# Table of density of states near the Fermi level, density, mean nearest-neighbour distance and formation energy for crystals of space group P-62m

Calculations with PBEsol in VASP give the density of states near the Fermi level, density, mean nearest-neighbour distance and formation energy of the 7 crystals of space group P-62m shown in the table.

```
crystal   DOS within 0.2 eV of the Fermi level (states/eV per atom)  density (g/cm³)  mean nearest-neighbour distance (Å)  formation energy (eV/atom)
TiPt6Si2                                                      0.257             15.9                                 2.46                     -0.6241
Ta2CrN3                                                       0.312             11.9                                 1.98                     -1.1192
Ni6Si2Ge                                                      0.365              8.1                                 2.33                     -0.5239
NbCrGe                                                        0.564              8.4                                 2.50                     -0.3297
NbReSi                                                        0.688             11.6                                 2.52                     -0.5565
CoRu2                                                         1.186             11.8                                 2.55                      0.0901
K2LiF6                                                        1.784              2.6                                 2.20                     -1.6240
```

Of all entries, CoRu2 has the highest formation energy (0.0901 eV/atom) and K2LiF6 the lowest (-1.6240 eV/atom). The formation energy and the mean nearest-neighbour distance tend to rise together: where the formation energy is higher, the mean nearest-neighbour distance is usually larger too. The trend does not hold for every pair. Ta2CrN3 has the higher formation energy (-1.1192 eV/atom against -1.6240 eV/atom), yet its mean nearest-neighbour distance is smaller than that of K2LiF6 (1.98 Å against 2.20 Å).